## Table of minimum direct gaps for crystals that contain oxygen

Calculations with LDA in Elk 10.4.9 gave minimum direct gaps for 11 crystals that contain oxygen. The table collects the results. Relaxation of the structures was done separately, with HSE06. No calculation enters the mean atomic mass. It is fixed by the composition.

```
crystal           structure  mean atomic mass (u)  minimum direct gap (eV)
MgSiO3                  R-3                 20.08                     6.33
ZrGe2SnO6            P4/mmm                 45.12                     1.61
Cu2O                  Pn-3m                 47.70                     0.50
WO3               ReO3 type                 57.96                     1.60
LaCuO2                 R-3m                 58.61                     2.49
BaSnO3     cubic perovskite                 60.81                     1.25
Rb2O           antifluorite                 62.31                     1.91
NbAlPb2O6             Fm-3m                 63.03                     2.62
Ba2SnO4              I4/mmm                 65.34                     3.09
ZrSnPb2O6            P4/mmm                 72.03                     2.39
BaO               NiAs type                 76.66                     2.43
```

The minimum direct gap is largest for MgSiO3 (6.33 eV). It is smallest for Cu2O (0.50 eV). No clear link between the mean atomic mass and the minimum direct gap appears in these data. Some crystals in this set exist only on paper. Calculations of this kind cannot tell which ones can be made.